We calculate density and volume per atom for 7 crystals of space group P4/mmm with LDA, running SIESTA 5.4.2, and list the results below. The column of mean atomic mass comes from the chemical formula alone. With LDA, volumes are usually a little smaller than measured, so densities are a little too high.

```
crystal    density (g/cm³)  mean atomic mass (u)  volume per atom (Å³)
TaWC2               15.470                 97.20                10.434
Al2PtRh             10.812                 87.99                13.513
BaSnSO2              6.061                 64.02                17.538
ScHfN2               9.539                 62.87                10.944
Sr2NbPbO6            6.652                 57.13                14.262
Ti5Al6Rh             4.634                 42.01                15.054
Al4NiCu              4.244                 38.36                15.010
```

The table shows the volume per atom mostly running against the density: higher density, smaller volume per atom. Not every pair follows the pattern. For BaSnSO2 and Al4NiCu, the densities are 6.061 g/cm³ and 4.244 g/cm³, so BaSnSO2 has the higher density, yet the volumes per atom are 17.538 Å³ and 15.010 Å³, and the volume per atom of BaSnSO2 is the larger one. BaSnSO2 is the denser of the two although it has the larger volume per atom. Its atoms are heavier on average, 64.02 u against 38.36 u for Al4NiCu, and since density is the mean atomic mass over the volume per atom, that accounts for it. BaSnSO2 has the largest volume per atom in the table, at 17.538 Å³, and TaWC2 the smallest, at 10.434 Å³.